Listed are 10 point defects in crystals that contain oxygen with their distance to the site's neighbours and maximum gap near the Fermi level, all computed at the PBE level in VASP.

```
crystal     crystal structure                                                                defect  mean distance to neighbours (Å)  max. gap near the Fermi level (eV)
CaMoO4                 I4_1/a                                                               12.5% N                            1.839                               2.043
Cu2O                    Pn-3m                                                                25% Mg                            1.946                               0.535
LaSc2AlO6                  R3                                            Ga-doped, cell of 40 atoms                            2.071                               4.060
Mg2Al3GaO8               C2/m                                            Zn-doped, cell of 28 atoms                            2.090                               3.018
K2TaNbO6                  R3m                                            Hf-doped, cell of 40 atoms                            2.090                               2.247
ScAlMgO4                  R3m  Sn-doped, +0.5% biaxial strain in the (0001) plane, cell of 28 atoms                            2.102                               2.531
ScNbPb2O6                Amm2                                                               8.33% N                            2.212                               2.136
InGaZnO4                  R3m                                                               3.57% F                            2.233                               1.064
Ta2O5                    Cmmm                                                                  5% F                            2.236                               2.304
BaO                 rock salt                                            Ca-doped, cell of 32 atoms                            2.608                               2.107
```

The distance to the site's neighbours ranges from 1.839 Å for CaMoO4 with 12.5% N to 2.608 Å for Ca-doped BaO. No clear link between maximum gap near the Fermi level and distance to the site's neighbours appears here.